## Computed change in volume per atom, density of states near the Fermi level and distance to the site's neighbours for zirconium-doped crystals

The table lists change in volume per atom, density of states near the Fermi level and distance to the site's neighbours for 7 zirconium-doped crystals, all computed with PBE in VASP.

```
crystal  crystal structure                      defect  change in volume (%)  DOS within 0.4 eV of the Fermi level (states/eV per atom)  mean distance to neighbours (Å)
TiO                  P-62m  Zr-doped, cell of 36 atoms                   1.6                                                      0.205                             2.18
LaYAl4               F-43m  Zr-doped, cell of 24 atoms                  -3.0                                                      0.548                             3.27
HfC              rock salt  Zr-doped, cell of 32 atoms                   0.3                                                      0.142                             2.34
TaNbCN                 R3m  Zr-doped, cell of 28 atoms                   0.7                                                      0.317                             2.28
LuSe             rock salt  Zr-doped, cell of 32 atoms                  -0.2                                                      0.519                             2.84
HfRh3           Cu3Au type  Zr-doped, cell of 32 atoms                   0.1                                                      0.909                             2.80
TiCuSb            P6_3/mmc  Zr-doped, cell of 36 atoms                   1.0                                                      0.951                             3.02
```

Where the distance to the site's neighbours is larger, the density of states near the Fermi level is mostly higher as well. An exception: Zr-doped LaYAl4 has a larger distance to the site's neighbours than Zr-doped HfRh3 (3.27 Å, 2.80 Å), and still its density of states near the Fermi level is lower (0.548 states/eV per atom, 0.909 states/eV per atom). The distance to the site's neighbours of Zr-doped LuSe and Zr-doped HfRh3 is nearly the same, 2.84 Å vs 2.80 Å, while the density of states near the Fermi level is 0.519 states/eV per atom vs 0.909 states/eV per atom.